**The work function and mean nearest-neighbour distance of films with (11-20) faces**

The table below lists the work function and mean nearest-neighbour distance of 15 films with (11-20) faces. All values were calculated with PBEsol using GPAW.

```
crystal,crystal structure,film,work function (eV),mean nearest-neighbour distance (Å)
MoC(11-20),WC type,4.3 Å,4.3,2.063
WMoC2(11-20),P-6m2,5.8 Å,4.5,2.083
CaAlSi(11-20),–,"10 Å, Ca at the surface",4.2,2.678
ZrSiC2(11-20),R3m,4.9 Å,3.6,1.930
YSc(11-20),WC type,10.3 Å,3.0,3.233
TaNbC2(11-20),P-6m2,7.4 Å,4.2,2.070
OsMo(11-20),WC type,8.3 Å,4.4,2.568
TaSiC2(11-20),P6_3mc,8.0 Å,4.0,1.907
Ga3Sb2As(11-20),P3m1,6.3 Å,4.7,2.554
LuB2(11-20),P6/mmm,9.6 Å,3.5,2.026
SrAlGa(11-20),P-6m2,10.9 Å,3.7,2.829
IrRuSi4(11-20),R-3m,3.8 Å,4.8,2.350
ScBC(11-20),–,"7 Å, Sc at the surface",3.5,1.886
NbB2(11-20),–,"9 Å, Nb at the surface",4.7,1.974
Al3NiPt(11-20),P3m1,4.1 Å,4.8,2.472
```

When the entries are compared, no systematic connection is found between the mean nearest-neighbour distance and the work function.